**Computed volume per atom and shear modulus for a set of crystals that contain carbon**

The following table collects volume per atom and shear modulus for 8 crystals that contain carbon. These are calculated values, obtained with r2SCAN+D3(BJ)-ATM using the unnamed plane-wave code.

```
crystal	volume per atom (Å³)	shear modulus (GPa)
ZrTa3C4 (Pm-3m)	11.45	232.1
ZrTaC2 (P4/mmm)	11.90	210.4
Zr3TaC4 (Pm-3m)	12.41	196.8
Zr2CN (P4/mmm)	12.47	184.1
TaC (P6_3/mmc)	12.96	71.3
ZrC (rock salt)	12.99	174.3
TaC (zinc blende)	13.85	91.0
K2PdC2 (P-3m1)	23.38	16.6
```

If we compare the volume per atom with the shear modulus, we see a general tendency for a larger volume per atom to come with a lower shear modulus. We should not read too much into this tendency. For ZrC the volume per atom is 12.99 Å³ and for TaC (P6_3/mmc) it is 12.96 Å³, so ZrC has the larger volume per atom. Its shear modulus, however, is higher, at 174.3 GPa against 71.3 GPa. The shear modulus ranges from 16.6 GPa for K2PdC2 to 232.1 GPa for ZrTa3C4.